Calculated mean nearest-neighbour distance, density and formation energy of 15 crystals of space group I-4m2. Method SevenNet-l3i5, program SevenNet 0.13.0.

```
crystal	mean nearest-neighbour distance (Å)	density (g/cm³)	formation energy (eV/atom)
Zr2HfNbN4	2.2584	8.974	-1.55
YGa3Pt	2.6370	8.778	-0.69
TaAl2Ni	2.6686	8.258	-0.37
LaTa2AgO7	2.0549	7.187	-2.65
HfTiO4	1.9977	6.201	-3.28
ScTaO4	2.0081	5.925	-3.18
LuNbSi2O8	1.7252	5.634	-2.89
LaNb2AgO7	2.0628	5.388	-2.46
Sc2Ga2SbN5	2.0696	4.972	-0.68
Ti4AsC	2.1992	4.864	-0.39
AlIn2As3	2.5926	4.830	-0.31
MgZn2Te3	2.7087	4.767	-0.61
Ti4PC	2.1599	4.299	-0.61
Al3SbAs2	2.5418	3.754	-0.36
Si9Ge	2.3746	2.605	0.01
```

Mostly, a crystal with a larger mean nearest-neighbour distance also has a higher formation energy. For MgZn2Te3 the mean nearest-neighbour distance is larger than for Si9Ge (2.7087 Å, 2.3746 Å), but the formation energy is lower (-0.61 eV/atom, 0.01 eV/atom). Similar mean nearest-neighbour distance, different formation energy: LaTa2AgO7 has 2.0549 Å and -2.65 eV/atom, Sc2Ga2SbN5 has 2.0696 Å and -0.68 eV/atom. Crystals that contain oxygen (5 of them) average -2.89 eV/atom in formation energy, against -0.56 eV/atom for the others.